## Films with (10-10) faces, with ionisation energy and electron affinity

The table lists ionisation energy and electron affinity for 10 films with (10-10) faces. All values were calculated with PBEsol in VASP. The geometries used here come from an earlier relaxation with PBE.

| crystal | crystal structure | film | ionisation energy (eV) | electron affinity (eV) |
|---|---|---|---|---|
| BaLiBi(10-10) | P-62m | 21.8 Å | 2.64 | 2.2 |
| InN(10-10) | wurtzite | 15.5 Å | 5.22 | 5.1 |
| AlN(10-10) | wurtzite | 13.5 Å | 5.70 | 3.0 |
| SiC(10-10) | wurtzite | 8.0 Å, H-capped | 4.95 | 2.1 |
| Li3Bi(10-10) | P6_3/mmc | 8.3 Å | 3.63 | 3.6 |
| HgSe(10-10) | P3_221 | 12.4 Å | 5.74 | 4.5 |
| ZnO(10-10) | – | 11 Å, Zn at the surface | 5.89 | 5.0 |
| CdSe(10-10) | wurtzite | 15.2 Å | 5.73 | 4.8 |
| NaS(10-10) | P-62m | 4.4 Å | 3.54 | 2.5 |
| ScAl2N3(10-10) | P-3m1 | 9.1 Å | 4.17 | 2.8 |

A larger electron affinity mostly goes with a higher ionisation energy here. Compare InN(10-10) (electron affinity 5.1 eV, ionisation energy 5.22 eV) with HgSe(10-10) (electron affinity 4.5 eV, ionisation energy 5.74 eV). InN(10-10) has the larger electron affinity, yet the lower ionisation energy. ZnO(10-10) has the highest ionisation energy in the table, at 5.89 eV. BaLiBi(10-10) has the lowest, at 2.64 eV.